### Crystals of space group R-3 and their calculated Debye temperature, elastic constant C33, Poisson's ratio and mean nearest-neighbour distance

SevenNet calculations at the SevenNet-0 level were carried out for 7 crystals of space group R-3, and the resulting Debye temperature, elastic constant C33, Poisson's ratio and mean nearest-neighbour distance are tabulated below.

```
crystal    elastic Debye temperature (K)  C33 (GPa)  Poisson's ratio  mean nearest-neighbour distance (Å)
La2TiPbO6                         310.08      135.5            0.335                               2.1307
La3Au4                            132.95       80.1            0.396                               3.0665
La2HfPbO6                         289.84      105.6            0.304                               2.2020
TaNbAg2O6                         378.67      232.0            0.354                               2.1001
La2ZrPbO6                         317.61      118.3            0.307                               2.2250
AlInS3                            253.27       98.5            0.393                               2.4452
Nb3RuO8                           481.10      342.4            0.367                               2.0516
```

Crystals with a higher elastic constant C33 tend to have a smaller mean nearest-neighbour distance. Against this trend, the mean nearest-neighbour distance of La2ZrPbO6 (2.2250 Å) is larger than that of La2HfPbO6 (2.2020 Å), even though the elastic constant C33 of La2ZrPbO6 (118.3 GPa) is higher than that of La2HfPbO6 (105.6 GPa). The highest elastic constant C33 in the table is found for Nb3RuO8 (342.4 GPa), the lowest for La3Au4 (80.1 GPa). The mean elastic constant C33 amounts to 109.9 GPa among the 4 crystals that contain lanthanum and to 224.3 GPa among the rest.